For 15 crystals that contain oxygen, formation energy and volume per atom as calculated with SevenNet-l3i5 using SevenNet.

| crystal | structure | formation energy (eV/atom) | volume per atom (Å³) |
|---|---|---|---|
| Mg4ZnO5 | Immm | −2.42 | 9.8 |
| La2YAl3O9 | Cmmm | −3.27 | 10.8 |
| ZrHf2GeO8 | P-4m2 | −2.85 | 11.2 |
| GeCO4 | I-4 | −1.28 | 11.4 |
| ScAsO4 | I4_1/amd | −2.23 | 12.0 |
| BaSrNbAlO6 | I4/mmm | −2.85 | 12.9 |
| Sr2TiSnO6 | P4/mcc | −2.67 | 13.0 |
| NaLiTaNbO6 | C2 | −2.53 | 13.5 |
| InCuO2 | P4mm | −0.77 | 13.9 |
| Ta3SbO10 | Pmm2 | −2.43 | 14.2 |
| SrZr2PbO6 | P4/mmm | −2.78 | 14.9 |
| BaZr2SnO6 | P4/mmm | −2.74 | 15.1 |
| La3TaO7 | Cmmm | −3.37 | 15.6 |
| Sr2Ti2Bi2OF2 | I4/mmm | −2.15 | 20.8 |
| Ti3SiO8 | C2 | −2.96 | 22.5 |

Formation energy shows no clear dependence on volume per atom among these crystals. The volume per atom of ZrHf2GeO8 (11.2 Å³) is close to that of GeCO4 (11.4 Å³), while their formation energy differs clearly, −2.85 eV/atom against −1.28 eV/atom.

Not all crystals listed here are necessarily possible to make. Some exist only on paper, and calculations like these do not settle the question.